Calculated with PBE in Quantum ESPRESSO, the maximum atomic spin moments of 10 crystals that contain manganese are summarized in the following table. Mean atomic masses were taken from the formulas and are not results of the calculations.

```
crystal            max. spin moment of an atom (μB)  mean atomic mass (u)
MnRuP2 (Pmc2_1)                               0.285                    54
VMn3O8 (Pmmm)                                 2.400                    29
BaMn2PbO6 (P-6m2)                             2.447                    55
MnMoGe2 (P2_1)                                2.605                    74
MnCoSi (Pnma)                                 2.892                    47
Mn2Sn (P6_3/mmc)                              3.270                    76
MnPtS2 (P-3m1)                                3.438                    79
CaMnCo10 (P6/mmm)                             3.889                    57
MnO (R-3m)                                    4.055                    35
Mn5CdS6 (C2/m)                                4.061                    48
```

The mean atomic mass and the maximum atomic spin moment do not appear to be related in any systematic way here.